**A table of volume per atom, shear modulus and density for crystals that contain silicon**

We report the volume per atom, shear modulus and density of 15 crystals that contain silicon, calculated at the SevenNet-l3i5+D3(BJ) level with SevenNet 0.13.0.

\begin{tabular}{lrrr}
\hline
crystal & volume per atom (Å³) & shear modulus (GPa) & density (g/cm³) \\
\hline
ZrHfSiGeO8 (I-4) & 10.193 & 88.88 & 6.8 \\
SiGe2Sn3N8 (Pm) & 14.082 & 46.01 & 5.4 \\
Si3SnO8 (Pmm2) & 8.992 & 138.55 & 5.1 \\
Zn4SiSnO8 (I-4) & 12.626 & 30.36 & 5.0 \\
HfSiO4 (P2) & 15.258 & 13.66 & 4.9 \\
HfSi5C6 (P3m1) & 11.143 & 74.37 & 4.9 \\
Si3GeO8 (P2/m) & 8.256 & 173.79 & 4.8 \\
Si3N4 (Fd-3m) & 8.291 & 247.75 & 4.0 \\
Mg2SiGeN4 (Pc) & 11.203 & 90.83 & 3.8 \\
TiSiC2 (P6\_3mc) & 11.686 & 53.88 & 3.6 \\
SiC (zinc blende) & 10.266 & 125.01 & 3.2 \\
SiCO4 (C222\_1) & 10.374 & 58.47 & 2.8 \\
SiO2 (P3\_221) & 12.615 & 41.67 & 2.6 \\
SiH22C16Br6N2F2 (P-1) & 11.524 & 3.29 & 2.3 \\
TiSiO4 (F-43m) & 20.836 & 23.50 & 1.9 \\
\hline
\end{tabular}

Among all entries, Si3N4 has the highest shear modulus at 247.75 GPa, while SiH22C16Br6N2F2 has the lowest at 3.29 GPa. In general, volume per atom falls as shear modulus rises in this set. This does not hold for SiGe2Sn3N8 and SiH22C16Br6N2F2: SiGe2Sn3N8 has the higher shear modulus (46.01 GPa against 3.29 GPa), but its volume per atom is larger (14.082 Å³ against 11.524 Å³).